### Silver interstitials: calculated defect formation energy and maximum gap near the Fermi level

Using Quantum ESPRESSO with PBEsol, we calculated the defect formation energy and maximum gap near the Fermi level of 6 silver interstitials, and the results are collected in the table.

```
crystal,crystal structure,defect,defect formation energy (eV),max. gap near the Fermi level (eV)
AgAsS2,R-3,"Ag interstitial, cell of 25 atoms",0.94,0.2
CuAg7O4,R-3m,"Ag interstitial, cell of 25 atoms",1.00,0.2
AgCl,rock salt,"Ag interstitial, cell of 33 atoms",1.45,0.4
K2Ag2TeSe,P4mm,"Ag interstitial, cell of 25 atoms",1.72,0.7
InGaZnO4,R3m,"Ag interstitial, cell of 29 atoms",4.61,0.5
Li2AgCl3,Immm,"Ag interstitial, cell of 31 atoms",3.05,2.1
```

In general, a larger maximum gap near the Fermi level goes with a higher defect formation energy in this table. For the Ag interstitial in K2Ag2TeSe (maximum gap near the Fermi level 0.7 eV, defect formation energy 1.72 eV) and the Ag interstitial in InGaZnO4 (maximum gap near the Fermi level 0.5 eV, defect formation energy 4.61 eV), the tendency fails: the larger maximum gap near the Fermi level belongs to the Ag interstitial in K2Ag2TeSe, yet its defect formation energy is lower. Among all entries, the Ag interstitial in InGaZnO4 shows the highest defect formation energy (4.61 eV) and the Ag interstitial in AgAsS2 the lowest (0.94 eV).